Crystals of space group P3m1: volume per atom, Poisson's ratio and longitudinal speed of sound

The table below lists the volume per atom, Poisson's ratio and longitudinal speed of sound of 11 crystals of space group P3m1, all calculated with PET-OMat-S in UPET.

\begin{tabular}{lrrr}
\hline
crystal & volume per atom (Å³) & Poisson's ratio & longitudinal speed of sound (km/s) \\
\hline
NbMo2CN2 & 10.61 & 0.259 & 8.3 \\
HfSi5SnC5 & 13.17 & 0.186 & 7.8 \\
Nb2Cr2SiC3 & 11.27 & 0.274 & 7.4 \\
Al3Ga3As5P & 23.19 & 0.242 & 5.4 \\
MnZn3Cd2O6 & 14.18 & 0.366 & 5.2 \\
Mg4Se3S & 25.94 & 0.350 & 4.8 \\
Al2NiAu & 15.13 & 0.375 & 4.4 \\
FePdPt & 14.49 & 0.312 & 4.4 \\
Al2BiAs & 28.27 & 0.283 & 4.0 \\
GaIn2Sb3 & 34.42 & 0.286 & 3.4 \\
CuAuBiSb & 23.12 & 0.397 & 3.0 \\
\hline
\end{tabular}

There is a general tendency for the longitudinal speed of sound to decrease as the Poisson's ratio increases, with some departures from it. MnZn3Cd2O6 and Al2BiAs run counter to this tendency. MnZn3Cd2O6 has the higher Poisson's ratio of the two, 0.366 against 0.283, but a higher longitudinal speed of sound, 5.2 km/s against 4.0 km/s. A second departure is seen for Al2NiAu relative to GaIn2Sb3: the Poisson's ratio of Al2NiAu is higher, 0.375 versus 0.286, whereas its longitudinal speed of sound is higher, 4.4 km/s versus 3.4 km/s. Averaged over the 3 crystals that contain carbon, the Poisson's ratio is 0.240. The remaining crystals average 0.326. The highest Poisson's ratio in the table belongs to CuAuBiSb (0.397), and the lowest to HfSi5SnC5 (0.186).